Below are the volume per atom, band gap and density of 16 crystals of space group Amm2 that contain oxygen. These were computed, not measured. We used LDA as run in VASP. We did not calculate the mean atomic mass. We read it off the chemical formula.

| crystal | volume per atom (Å³) | band gap (eV) | density (g/cm³) | mean atomic mass (u) |
|---|---|---|---|---|
| SnPbO3 | 13.449 | 1.4 | 9.23 | 74.78 |
| NbGaPb2O6 | 12.341 | 1.8 | 9.06 | 67.30 |
| TaNb2PbO6 | 12.422 | 0.0 | 8.96 | 67.00 |
| Sr2HfPbO6 | 14.115 | 1.1 | 7.73 | 65.69 |
| BaZr2PbO6 | 14.288 | 3.4 | 7.24 | 62.30 |
| BaTaNb2O6 | 12.691 | 0.0 | 7.85 | 60.01 |
| Ba2HfTiO6 | 13.350 | 2.6 | 7.43 | 59.70 |
| Hf3TiO8 | 10.260 | 2.7 | 9.59 | 59.28 |
| SrZr2PbO6 | 14.011 | 3.6 | 6.79 | 57.33 |
| ZrHf2GeO8 | 10.457 | 2.7 | 8.59 | 54.07 |
| Sr2LuNbO6 | 13.760 | 1.7 | 6.51 | 53.91 |
| Ba2ZrTiO6 | 13.571 | 2.7 | 6.24 | 50.97 |
| ZrHf2SiO8 | 10.263 | 3.4 | 8.15 | 50.36 |
| BaTiO3 | 12.440 | 1.9 | 6.23 | 46.64 |
| VWO5 | 12.164 | 0.0 | 6.14 | 44.97 |
| YAuS2O8 | 13.604 | 1.5 | 4.86 | 39.83 |

We looked for a link between mean atomic mass and band gap. The table showed none that was clear. Among the crystals that contain zirconium, 5 in all, the band gap averaged 3.2 eV. The remaining crystals averaged 1.3 eV. LDA tends to give band gaps that are smaller than measured.